This page gives calculated change in volume per atom and distance to the site's neighbours for 20 point defects in crystals that contain silicon. The calculations were done in the unnamed plane-wave code at the r2SCAN level.

| crystal | crystal structure | defect | change in volume (%) | mean distance to neighbours (Å) |
|---|---|---|---|---|
| CoSi | P2_13 | 3.12% Al | 1.066 | 2.55 |
| BaSi2 | CdI2 type | W-doped, cell of 27 atoms | -2.572 | 2.69 |
| VSi2 | P6_422 | Bi-doped, cell of 27 atoms | 4.427 | 2.71 |
| Ba3SiO5 | I4/mcm | Ge-doped, cell of 72 atoms | 0.490 | 1.76 |
| MoSiSn | P3_212 | Bi-doped, cell of 27 atoms | 1.551 | 2.89 |
| Si5GeC4 | Imm2 | P-doped, cell of 30 atoms | -0.658 | 1.82 |
| ZnAg2SiS4 | Pc | Hg-doped, cell of 32 atoms | 1.815 | 2.54 |
| Si3C | R3m | 25% B | 1.751 | 2.02 |
| TaSiC2 | P3m1 | Al-doped, cell of 48 atoms | 0.600 | 2.03 |
| Si2GeSn | P-4m2 | 25% Al | 1.973 | 2.59 |
| TiTaSi4 | Amm2 | 8.33% Ge | 1.146 | 2.62 |
| HfCoNiSi2 | C2/m | Ga-doped, cell of 30 atoms | 0.730 | 2.32 |
| SiC2 | P3m1 | 25% Ga | 23.739 | 2.10 |
| ZnAg2SiO4 | Pc | Hg-doped, cell of 32 atoms | 2.100 | 2.23 |
| SiO2 | I-42d | 6.25% Li | 2.644 | 1.83 |
| Si5Ge3C2 | Cm | Sb-doped, cell of 30 atoms | 1.629 | 2.49 |
| Si3Sn | P-4m2 | 25% In | -0.087 | 2.56 |
| Si9GeC2 | Cm | Al-doped, cell of 24 atoms | 0.391 | 1.97 |
| Mg2Si2AsP3 | C2 | 4.17% S | -0.289 | 2.45 |
| RuSi | P2_13 | Ir-doped, cell of 32 atoms | 0.298 | 2.71 |

In this table the change in volume per atom and the distance to the site's neighbours do not seem to be related in any clear way. The change in volume per atom ranges from -2.572 % for W-doped BaSi2 up to 23.739 % for SiC2 with 25% Ga.